CP2K was used with optB88-vdW for all entries. The table holds ionisation energy, electron affinity and minimum direct gap. It covers 9 films with (110) faces. The structures came from an earlier relaxation. That relaxation used PBE.

```
crystal        crystal structure             film  ionisation energy (eV)  electron affinity (eV)  minimum direct gap (eV)
BaSrO2(110)               P4/mmm           13.6 Å                     3.4                   1.453                      1.9
K3GaP2(110)                 C2/c           14.6 Å                     3.6                   2.558                      1.1
SiC(110)             zinc blende  6.2 Å, H-capped                     5.4                   2.716                      2.7
Li3Sb(110)                 Fm-3m           18.5 Å                     4.1                   3.070                      1.1
ScN(110)               rock salt            9.6 Å                     3.7                   3.196                      0.8
NaS2(110)                  I-42d            6.9 Å                     5.3                   3.371                      2.0
GeSn(110)            zinc blende  4.4 Å, H-capped                     5.1                   3.704                      1.7
GaAs(110)            zinc blende            4.1 Å                     5.3                   3.945                      1.7
In2Ge2O7(110)               C2/m           10.6 Å                     7.7                   6.276                      1.6
```

The top value of the ionisation energy belongs to In2Ge2O7(110): 7.7 eV. The bottom value belongs to BaSrO2(110): 3.4 eV. A higher ionisation energy mostly goes with a larger electron affinity. The link is not strict. SiC(110) and GeSn(110) break this trend. SiC(110) has the higher ionisation energy of the two, 5.4 eV against 5.1 eV. Yet its electron affinity is smaller: 2.716 eV against 3.704 eV.